### Calculated mean nearest-neighbour distance and effective hole mass of crystals that contain gallium

Listed below are the mean nearest-neighbour distance and effective hole mass of 16 crystals that contain gallium, as calculated with LDA in Quantum ESPRESSO.

| crystal | structure | mean nearest-neighbour distance (Å) | hole mass (mₑ) |
|---|---|---|---|
| AlGaO3 | C2/m | 1.83 | 4.079 |
| ScGa2InO6 | P-6m2 | 1.96 | 2.635 |
| AlGaIn2O6 | R3 | 1.94 | 1.852 |
| LiGaO2 | P4/mmm | 1.88 | 1.125 |
| Al5GaN6 | P31m | 1.88 | 0.701 |
| Al2GaN3 | I-4m2 | 1.89 | 0.621 |
| Ga4InN5 | R3m | 1.94 | 0.462 |
| Ga2CdS4 | I-4 | 2.30 | 0.414 |
| GaInS2 | P-6m2 | 2.41 | 0.311 |
| GaAlP2 | P-4m2 | 2.34 | 0.284 |
| AlGa3P4 | R3m | 2.34 | 0.233 |
| GaInN2 | P3m1 | 1.99 | 0.200 |
| Ga3InP4 | P-4m2 | 2.36 | 0.196 |
| AlGa2As3 | I-4m2 | 2.43 | 0.128 |
| Ga3AlAs4 | R3m | 2.43 | 0.104 |
| GaIn7As2P6 | Pm | 2.48 | 0.079 |

At the top end of the effective hole mass range stands AlGaO3 with 4.079 mₑ. The bottom end is GaIn7As2P6 with 0.079 mₑ. On the whole, mean nearest-neighbour distance and effective hole mass move in opposite directions: where the mean nearest-neighbour distance is larger, the effective hole mass tends to be smaller. Against this tendency, ScGa2InO6 has a larger mean nearest-neighbour distance than Al5GaN6 (1.96 Å against 1.88 Å) but a larger effective hole mass (2.635 mₑ against 0.701 mₑ). For ScGa2InO6 the mean nearest-neighbour distance is 1.96 Å, for Ga4InN5 it is 1.94 Å, almost the same. The effective hole mass differs clearly, with 2.635 mₑ for ScGa2InO6 and 0.462 mₑ for Ga4InN5. The 4 crystals that contain oxygen have a mean effective hole mass of 2.423 mₑ. For the others, the mean is 0.311 mₑ.